Maximum atomic spin moment and volume per atom results for crystals of space group P-3c1

The table below lists the maximum atomic spin moment and volume per atom of 8 crystals of space group P-3c1, calculated with PBE in VASP 6.6.1.

```
crystal   max. spin moment of an atom (μB)  volume per atom (Å³)
Mg8InNi3                              0.00                  18.3
Cr5In3Ge                              3.05                  17.2
ZnCr5As3                              2.34                  13.7
Mn2Cu7P3                              2.72                  12.7
Co2Cu7P3                              0.00                  12.5
Ni2CuAs                               0.00                  12.5
Ta2Fe4O9                              3.60                  11.2
LiNi2P                                0.00                  11.0
```

The data showed no consistent trend between the maximum atomic spin moment and the volume per atom.